## Computed maximum atomic spin moment and gap between filled and empty levels for a set of point defects in crystals that contain chromium

Calculated values (r2SCAN+rVV10, VASP) of the maximum atomic spin moment and gap between filled and empty levels for 6 point defects in crystals that contain chromium follow. The crystal structures were relaxed beforehand with PBEsol.

```
crystal      crystal structure                                                              defect  max. spin moment of an atom (μB)  gap between filled and empty levels (eV)
KCrAs2S7                    C2                                          Br-doped, cell of 33 atoms                               2.9                                     0.000
NaCrS2                    R-3m  Cl-doped, −3% biaxial strain in the (0001) plane, cell of 28 atoms                               3.2                                     0.000
Cr2O3                     R-3c                                    H interstitial, cell of 41 atoms                               3.3                                     0.331
CrH12IN4Cl2               C2/m                                          Br-doped, cell of 40 atoms                               2.9                                     2.831
NaCrSe2                   R-3m                                        Cr vacancy, cell of 27 atoms                               3.0                                     0.000
MnCr2O4                 I4_1md                                           P-doped, cell of 28 atoms                               4.4                                     0.283
```

No clear link between maximum atomic spin moment and gap between filled and empty levels appears here.